Results for point defects in crystals that contain arsenic: change in volume per atom and distance to the site's neighbours

Calculations with r2SCAN in VASP 6.6.1 have given us the change in volume per atom and distance to the site's neighbours of 9 point defects in crystals that contain arsenic, which are set out in the table below.

| crystal | crystal structure | defect | change in volume (%) | mean distance to neighbours (Å) |
|---|---|---|---|---|
| Ga2AsP | Cm | 16.7% Sn | 5.229 | 2.62 |
| BAs | zinc blende | Bi-doped, cell of 54 atoms | 1.631 | 2.25 |
| In4As3P | Amm2 | 8.33% Sn | 1.484 | 2.76 |
| Ga3AlAs4 | Pmm2 | Ge-doped, cell of 32 atoms | 1.031 | 2.52 |
| AlGa2Sb2As | P3m1 | Cd-doped, cell of 24 atoms | 0.957 | 2.71 |
| Al2Ga4As3P3 | P3m1 | Si-doped, cell of 36 atoms | 0.473 | 2.41 |
| CoAsS | P2_13 | 25% P | 0.047 | 2.26 |
| GaBAsP | R3m | Si-doped, cell of 28 atoms | -1.246 | 2.21 |
| Al2In2SbAs2P | Pm | 25% Mg | -1.415 | 2.68 |

Of all the entries, Ga2AsP with 16.7% Sn shows the largest change in volume per atom, namely 5.229 %, and Al2In2SbAs2P with 25% Mg the smallest, namely -1.415 %. We see no clear relation between the change in volume per atom and the distance to the site's neighbours in this table.